Using the unnamed code with r2SCAN, I obtained minimum optical phonon frequency and maximum zone-centre phonon frequency without LO shift for 13 crystals that contain cobalt. These are listed in the table. I derived the mean atomic mass from each formula. It is not a calculated result.

```
crystal     structure  min. optical phonon at Γ (cm⁻¹)  mean atomic mass (u)  max. phonon at Γ, no LO shift (cm⁻¹)
TaCo2Ru        P4/mmm                            143.8                 99.97                                   241
CoAs6Te2        P-62m                           -110.0                 84.85                                   175
CoGe2        fluorite                            180.5                 68.06                                   222
ZrTiCo2As2      P-4m2                            141.5                 67.80                                   296
Co4SiGe3           R3                            156.3                 60.21                                   395
NbAlCo2        P4/mmm                            167.2                 59.44                                   359
Co2SiGe          P2_1                            122.0                 54.65                                   424
ZrCoP2         P4/nmm                             94.2                 53.03                                   391
CoAgO2           R-3m                             87.6                 49.70                                   665
La2MnCoO6         R-3                           -126.8                 48.77                                   636
CoRuSi4        P4/mmm                            147.2                 45.39                                   389
CoNiO2           R-3m                            195.8                 37.41                                   754
CoSO4            Cmcm                            114.3                 25.83                                  1218
```

The highest maximum zone-centre phonon frequency without LO shift in the table belongs to CoSO4 (1218 cm⁻¹), the lowest to CoAs6Te2 (175 cm⁻¹). In most cases a higher mean atomic mass goes along with a lower maximum zone-centre phonon frequency without LO shift. This does not hold for Co2SiGe and CoRuSi4. Although Co2SiGe has the higher mean atomic mass (54.65 u against 45.39 u), its maximum zone-centre phonon frequency without LO shift of 424 cm⁻¹ is higher than that of CoRuSi4, 389 cm⁻¹. The 4 crystals that contain oxygen have a mean maximum zone-centre phonon frequency without LO shift of 818 cm⁻¹. The others have a mean of 321 cm⁻¹.

In the phonon table, I list imaginary frequencies as negative numbers. Wherever one appears, the structure is not stable in this form.